Defect formation energy, outward shift of the neighbours and gap between filled and empty levels across silicon vacancies in crystals that contain oxygen

Below are 8 silicon vacancies in crystals that contain oxygen. The defect formation energy, outward shift of the neighbours and gap between filled and empty levels in the table come from PBEsol calculations run in VASP.

```
crystal    crystal structure                                              defect  defect formation energy (eV)  mean outward shift of neighbours (Å)  gap between filled and empty levels (eV)
TiSi2O6                 C222                        Si vacancy, cell of 35 atoms                         13.17                                -0.297                                      2.63
Li2TiSiO5             P4/nmm                        Si vacancy, cell of 35 atoms                         14.98                                -0.211                                      1.01
Si3SnO8                   C2          Si vacancy (site 2 of 2), cell of 23 atoms                         15.95                                -0.222                                      0.84
SiO2                      C2          Si vacancy (site 1 of 2), cell of 35 atoms                          5.18                                -0.167                                      0.50
MgZnSiO4          I2_12_12_1                        Si vacancy, cell of 27 atoms                         14.69                                 0.198                                      0.15
ZnSiO3                  Imm2          Si vacancy (site 2 of 2), cell of 29 atoms                         12.62                                 0.220                                      0.00
BaSi6N8O                Imm2  Si vacancy (next to 3 N and 1 O), cell of 31 atoms                         11.77                                 0.087                                      0.00
ZrHfSi2O8              I-4m2          Si vacancy (site 2 of 2), cell of 35 atoms                         15.22                                 0.042                                      0.00
```

There is a tendency for the outward shift of the neighbours to be smaller where the gap between filled and empty levels is larger. The trend breaks for the Si vacancy in MgZnSiO4 and the Si vacancy in ZrHfSi2O8. Although the Si vacancy in MgZnSiO4 has the larger gap between filled and empty levels of the two (0.15 eV and 0.00 eV), its outward shift of the neighbours is larger, at 0.198 Å against 0.042 Å.

All defects here are neutral. Their energies refer to atoms exchanged with the pure elements.